Computed density of states near the Fermi level and work function of films with (001) faces that contain carbon

We look at 12 films with (001) faces that contain carbon in this table. The density of states near the Fermi level and work function were calculated with LDA, using Quantum ESPRESSO. The structures used here come from an earlier relaxation with PBEsol.

\begin{tabular}{lrrrr}
\hline
crystal & crystal structure & film & DOS within 0.2 eV of the Fermi level (states/eV per atom) & work function (eV) \\
\hline
ZrHfC2(001) & – & 9 Å, Hf at the surface & 0.16 & 4.412 \\
NbInC2(001) & – & 9 Å, In at the surface & 0.33 & 3.825 \\
TiTaC2(001) & – & 9 Å, Ti at the surface & 0.27 & 4.401 \\
TaNbC2(001) & – & 9 Å, Nb at the surface & 0.42 & 3.855 \\
Ti3CN2(001) & I4/mmm & 6.4 Å & 0.33 & 3.295 \\
TaC(001) & – & 9 Å, Ta at the surface & 0.32 & 3.873 \\
NbC(001) & – & 9 Å, Nb at the surface & 0.41 & 3.897 \\
Hf2NbC3(001) & – & 14 Å, Nb at the surface & 0.20 & 4.081 \\
HfNbC2(001) & – & 9 Å, Hf at the surface & 0.28 & 3.873 \\
ZrTaC2(001) & – & 9 Å, Zr at the surface & 0.25 & 3.511 \\
ZrC(001) & – & 9 Å, Zr at the surface & 0.16 & 4.261 \\
HfC(001) & – & 14 Å, Hf at the surface & 0.13 & 4.432 \\
\hline
\end{tabular}

The density of states near the Fermi level spans a range from 0.13 states/eV per atom for HfC(001) to 0.42 states/eV per atom for TaNbC2(001). Compare the work function with the density of states near the Fermi level. On the whole, a larger work function comes with a lower density of states near the Fermi level. Take NbC(001) and ZrTaC2(001). The work function of NbC(001) is larger, 3.897 eV against 3.511 eV. But its density of states near the Fermi level is higher, 0.41 states/eV per atom against 0.25 states/eV per atom. NbC(001) and HfNbC2(001) have nearly the same work function, 3.897 eV and 3.873 eV. Their density of states near the Fermi level differs clearly: 0.41 states/eV per atom against 0.28 states/eV per atom.